The density, mean nearest-neighbour distance and density of states near the Fermi level of crystals of three elements

The following table contains the density, mean nearest-neighbour distance and density of states near the Fermi level of 14 crystals of three elements. None of the values are measured. They were obtained from calculations with PBEsol in VASP.

| crystal | density (g/cm³) | mean nearest-neighbour distance (Å) | DOS within 0.2 eV of the Fermi level (states/eV per atom) |
|---|---|---|---|
| Zn5TeS4 (R-3m) | 5.648 | 2.5186 | 0.155 |
| Al4SbN3 (Cm) | 3.805 | 1.9737 | 0.246 |
| VSbO4 (I-4m2) | 5.261 | 1.9955 | 0.348 |
| BaInAs (I4_1md) | 5.805 | 2.9432 | 0.360 |
| LaInCu2 (Heusler) | 8.130 | 2.9341 | 0.388 |
| ScVGe4 (F222) | 6.751 | 2.6346 | 0.425 |
| ZrTiGe2 (Pmma) | 6.877 | 2.6939 | 0.479 |
| NiBiO3 (R3c) | 9.444 | 2.0213 | 0.484 |
| Ga3Pb2S2 (R-3m) | 7.455 | 2.8120 | 0.551 |
| NaTiSe2 (R-3m) | 4.683 | 2.6703 | 0.570 |
| TiNbO4 (R-3m) | 5.867 | 2.0977 | 0.625 |
| ScHfNi4 (F-43m) | 9.615 | 2.5468 | 0.669 |
| V6FePt (Pm-3) | 9.028 | 2.3600 | 0.722 |
| Fe3CoPd3 (I4mm) | 10.127 | 2.5254 | 0.789 |

The density ranges from 3.805 g/cm³ for Al4SbN3 to 10.127 g/cm³ for Fe3CoPd3. As a rule, though not without exceptions, the crystals whose density of states near the Fermi level is higher are also those whose density is higher. A case that does not fit is that of NaTiSe2 and LaInCu2. The density of states near the Fermi level is 0.570 states/eV per atom for NaTiSe2 and 0.388 states/eV per atom for LaInCu2, and the density is 4.683 g/cm³ and 8.130 g/cm³, so the crystal with the higher density of states near the Fermi level here has the lower density. A similar density of states near the Fermi level does not guarantee a similar density. For ZrTiGe2 the two values are 0.479 states/eV per atom and 6.877 g/cm³, and for NiBiO3 they are 0.484 states/eV per atom and 9.444 g/cm³.